## Table of density of states near the Fermi level and Fermi velocity for crystals that contain antimony

I used Elk 10.4.9 with PBE to calculate the density of states near the Fermi level and Fermi velocity of 12 crystals that contain antimony. The table collects the results. For the structures I relied on a prior relaxation with PBEsol. The column with the mean atomic mass is taken from the formula, not from the calculations.

| crystal | structure | DOS within 0.2 eV of the Fermi level (states/eV per atom) | mean Fermi velocity (×10⁵ m/s) | mean atomic mass (u) |
|---|---|---|---|---|
| BaSb2 | P6/mmm | 0.56 | 5.077 | 126.95 |
| InSb | P4/mmm | 0.52 | 11.030 | 118.29 |
| Ag3Sb | Pmm2 | 0.28 | 9.234 | 111.34 |
| CuSbTe2 | R-3m | 0.34 | 8.650 | 110.13 |
| MoSb | NiAs type | 0.68 | 3.906 | 108.86 |
| CuAgSb2 | P-3m1 | 0.43 | 7.656 | 103.73 |
| GaSb | CsCl type | 0.53 | 12.680 | 95.74 |
| CrSb | NiAs type | 0.58 | 4.545 | 86.88 |
| TiSb | NiAs type | 0.90 | 2.519 | 84.81 |
| InBSbAs | P3m1 | 0.41 | 7.519 | 80.58 |
| InBSbAs | Pmm2 | 0.46 | 6.383 | 80.58 |
| Ni3Sb | Cu3Au type | 0.88 | 2.649 | 74.46 |

Crystals with a higher Fermi velocity mostly have a lower density of states near the Fermi level. The tendency does not hold for GaSb and InBSbAs (P3m1). The Fermi velocity of GaSb is higher (12.680 ×10⁵ m/s against 7.519 ×10⁵ m/s), but its density of states near the Fermi level (0.53 states/eV per atom) is higher than that of InBSbAs (P3m1) (0.41 states/eV per atom). No crystal here has a density of states near the Fermi level above that of TiSb (0.90 states/eV per atom) or below that of Ag3Sb (0.28 states/eV per atom).